### Computed lattice parameter a and Debye temperature for crystals of space group Pm-3m that contain oxygen

Using SIESTA with LDA, we computed the lattice parameter a and Debye temperature of 7 crystals of space group Pm-3m that contain oxygen, and the table reports the results.

```
crystal  a (Å)  elastic Debye temperature (K)
Mg3NiO4  4.136                            853
Mg3CuO4  4.166                            820
BaMg3O4  4.744                            557
Zn3CdO4  4.351                            488
Ba3MgO4  5.286                            366
Cd4SO3   4.820                            362
Cd4S3O   5.194                            318
```

Among these crystals, Mg3NiO4 has the highest Debye temperature, 853 K, and Cd4S3O the lowest, 318 K. In general, the lattice parameter a is smaller where the Debye temperature is higher, with some exceptions.

An example that departs from the trend is BaMg3O4. Its Debye temperature of 557 K lies above the 488 K of Zn3CdO4, yet its lattice parameter a is larger: 4.744 Å against 4.351 Å. The 3 crystals that contain cadmium have a mean Debye temperature of 389 K, the others one of 649 K.